Calculation of density, band gap and lattice parameter a for crystals with the rock-salt structure

The density, band gap and lattice parameter a of 9 crystals with the rock-salt structure were obtained from LDA calculations performed with VASP and are collected in the table. Unlike the other quantities, the mean atomic mass follows from the composition alone and was not obtained from the calculations.

```
crystal  density (g/cm³)  band gap (eV)  mean atomic mass (u)  a (Å)
KCl                 2.20            5.1                 37.27  6.084
KBr                 3.04            4.3                 59.50  6.381
AlN                 4.21            4.8                 20.49  4.014
MgSe                4.40            1.7                 51.64  5.383
GeSe                5.99            0.3                 75.80  5.521
AgCl                6.20            0.7                 71.66  5.355
NbN                 8.59            0.0                 53.46  4.356
TlF                 9.40            1.5                111.69  5.403
HgTe               10.31            0.0                164.09  5.958
```

Crystals with a higher density tend to have a smaller band gap. Not every pair fits. For TlF the density is 9.40 g/cm³ and the band gap is 1.5 eV. For GeSe they are 5.99 g/cm³ and 0.3 eV. The band gap of TlF is larger, although its density is higher.